The table lists the minimum direct gap, formation energy and minimum optical phonon frequency of 9 crystals of space group R3m, calculated at the AM05 level with SIESTA.

\begin{tabular}{lrrr}
\hline
crystal & minimum direct gap (eV) & formation energy (eV/atom) & min. optical phonon at Γ (cm⁻¹) \\
\hline
CsSe3Cl & 1.0 & -0.492 & -59.7 \\
KLaBrN & 2.7 & -1.465 & 71.4 \\
AlInO3 & 2.3 & -2.237 & 177.9 \\
HgZnTe2 & 0.3 & -0.218 & 33.6 \\
CdPbSeS & 0.9 & -0.543 & 67.7 \\
MgHgS2 & 0.9 & -0.784 & 49.0 \\
Mg2Zn3Se5 & 1.6 & -0.815 & 27.3 \\
MgSiN2 & 1.4 & -0.953 & 193.8 \\
CsS3Cl & 1.5 & -0.496 & -114.4 \\
\hline
\end{tabular}

Of all entries, HgZnTe2 shows the highest formation energy, -0.218 eV/atom, whereas the formation energy of AlInO3, -2.237 eV/atom, is the lowest. A higher formation energy is, for the most part, accompanied by a smaller minimum direct gap. One departure from the trend concerns CsS3Cl and MgHgS2: the formation energy of CsS3Cl is higher (-0.496 eV/atom versus -0.784 eV/atom), yet its minimum direct gap (1.5 eV) is larger than that of MgHgS2 (0.9 eV). The phonon frequencies are tabulated with imaginary values reported as negative numbers. Any such value signals that the structure is not stable in this configuration.